Refractive index and longitudinal speed of sound in crystals that contain hafnium, computed values

Below are refractive index and longitudinal speed of sound for 13 crystals that contain hafnium. All numbers come from PBEsol calculations run in the unnamed code.

```json
[
  {"crystal": "Zr2HfSi3N8", "structure": "P1", "long-wavelength refractive index": 2.652, "longitudinal speed of sound (km/s)": 6.701},
  {"crystal": "Hf3Si3N8", "structure": "P-6", "long-wavelength refractive index": 2.369, "longitudinal speed of sound (km/s)": 5.722},
  {"crystal": "Hf3TiO8", "structure": "Immm", "long-wavelength refractive index": 2.340, "longitudinal speed of sound (km/s)": 6.590},
  {"crystal": "HfO2", "structure": "Pca2_1", "long-wavelength refractive index": 2.265, "longitudinal speed of sound (km/s)": 5.947},
  {"crystal": "Sr2HfTiO6", "structure": "Amm2", "long-wavelength refractive index": 2.212, "longitudinal speed of sound (km/s)": 6.212},
  {"crystal": "HfZn2SnO6", "structure": "R3", "long-wavelength refractive index": 2.196, "longitudinal speed of sound (km/s)": 5.434},
  {"crystal": "La2MgHfO6", "structure": "R3", "long-wavelength refractive index": 2.183, "longitudinal speed of sound (km/s)": 5.080},
  {"crystal": "Mg2HfTiO6", "structure": "R3", "long-wavelength refractive index": 2.099, "longitudinal speed of sound (km/s)": 6.858},
  {"crystal": "ThHf2O6", "structure": "C2/m", "long-wavelength refractive index": 2.085, "longitudinal speed of sound (km/s)": 5.062},
  {"crystal": "HfGeO4", "structure": "C2/m", "long-wavelength refractive index": 1.999, "longitudinal speed of sound (km/s)": 5.336},
  {"crystal": "ZrHfO4", "structure": "P2_1/m", "long-wavelength refractive index": 1.774, "longitudinal speed of sound (km/s)": 5.901},
  {"crystal": "Cs4HfGeCl12", "structure": "R-3m", "long-wavelength refractive index": 1.732, "longitudinal speed of sound (km/s)": 2.279},
  {"crystal": "HfSiO4", "structure": "P2", "long-wavelength refractive index": 1.717, "longitudinal speed of sound (km/s)": 3.708}
]
```

The longitudinal speed of sound ranges from 2.279 km/s for Cs4HfGeCl12 to 6.858 km/s for Mg2HfTiO6. A higher refractive index tends to come with a higher longitudinal speed of sound in this set.

Not every pair fits. Hf3Si3N8 has 2.369 for the refractive index and Mg2HfTiO6 has 2.099, but the longitudinal speed of sound of Hf3Si3N8 (5.722 km/s) is lower than that of Mg2HfTiO6 (6.858 km/s). Compare La2MgHfO6 with ZrHfO4 as well. The refractive index of La2MgHfO6 is higher (2.183 vs 1.774), while the longitudinal speed of sound of La2MgHfO6 is lower (5.080 km/s vs 5.901 km/s).